The table collects calculated band gap and mean nearest-neighbour distance for 10 crystals of space group Fm-3m that contain fluorine. The method was r2SCAN, and the unnamed program.

| crystal | band gap (eV) | mean nearest-neighbour distance (Å) |
|---|---|---|
| GeF3 | 4.279 | 1.857 |
| Cs2SnF6 | 6.783 | 2.259 |
| Rb3CeF6 | 0.697 | 2.552 |
| Cs2GeF6 | 7.370 | 2.118 |
| Cs2SiF6 | 8.094 | 2.030 |
| Cs2LiLaF6 | 7.405 | 2.380 |
| SrGeF6 | 7.292 | 1.875 |
| In2SiF6 | 4.085 | 1.991 |
| ZrMnF6 | 3.458 | 2.025 |
| BaMnF6 | 3.612 | 1.904 |

In this table, mean nearest-neighbour distance and band gap show no clear relation to each other. Of all the crystals listed, Rb3CeF6 has the largest mean nearest-neighbour distance (2.552 Å) and GeF3 the smallest (1.857 Å).